**Density of states near the Fermi level and Fermi velocity of crystals of space group Pmm2**

Calculation setup: PW91, code GPAW 26.7.0. The table gives density of states near the Fermi level and Fermi velocity for 7 crystals of space group Pmm2. Structures were not relaxed at this level but taken from an r2SCAN relaxation. Note on the mass column: it is determined by the formula and involves no calculation.

| crystal | DOS within 0.2 eV of the Fermi level (states/eV per atom) | mean atomic mass (u) | mean Fermi velocity (×10⁵ m/s) |
|---|---|---|---|
| Al2CuAg | 0.24 | 56 | 8.5 |
| HgSnTeSe | 0.20 | 131 | 6.7 |
| PtIrWMo | 0.52 | 167 | 5.3 |
| NbPtIrW | 0.70 | 166 | 4.4 |
| TaPtIrW | 0.68 | 188 | 4.2 |
| PtIrRuW | 0.86 | 168 | 3.3 |
| LuYZrTa | 1.07 | 134 | 2.4 |

- Of all entries, LuYZrTa has the highest density of states near the Fermi level, at 1.07 states/eV per atom. HgSnTeSe has the lowest, at 0.20 states/eV per atom.
- Density of states near the Fermi level and Fermi velocity run against each other here: a higher density of states near the Fermi level mostly comes with a lower Fermi velocity.
- The tendency breaks for Al2CuAg and HgSnTeSe. Although the density of states near the Fermi level of Al2CuAg (0.24 states/eV per atom) is higher than that of HgSnTeSe (0.20 states/eV per atom), the Fermi velocity of Al2CuAg (8.5 ×10⁵ m/s) is higher than that of HgSnTeSe (6.7 ×10⁵ m/s).